# Calculated c-axis Drude plasma energy and volume per atom of crystals that contain silicon

The c-axis Drude plasma energy and volume per atom shown here for 6 crystals that contain silicon are calculated values. SIESTA was used, with PBE as the method.

```
crystal	structure	c-axis Drude plasma energy (eV)	volume per atom (Å³)
SrCdSi	P-6m2	2.33	27.367
SrAlSi	P-6m2	3.26	24.988
CaSi2	R-3m	2.82	22.631
WSi2	I4/mmm	2.97	13.730
TaSiC2	P3m1	3.92	12.558
WSiC2	P3m1	3.80	11.816
```

Crystals with a larger volume per atom tend to have a lower c-axis Drude plasma energy. SrAlSi and CaSi2 go against this. Although the volume per atom of SrAlSi (24.988 Å³) is larger than that of CaSi2 (22.631 Å³), a higher c-axis Drude plasma energy is obtained for SrAlSi: 3.26 eV against 2.82 eV. Of all crystals in the table, SrCdSi has the lowest c-axis Drude plasma energy (2.33 eV) and TaSiC2 the highest (3.92 eV).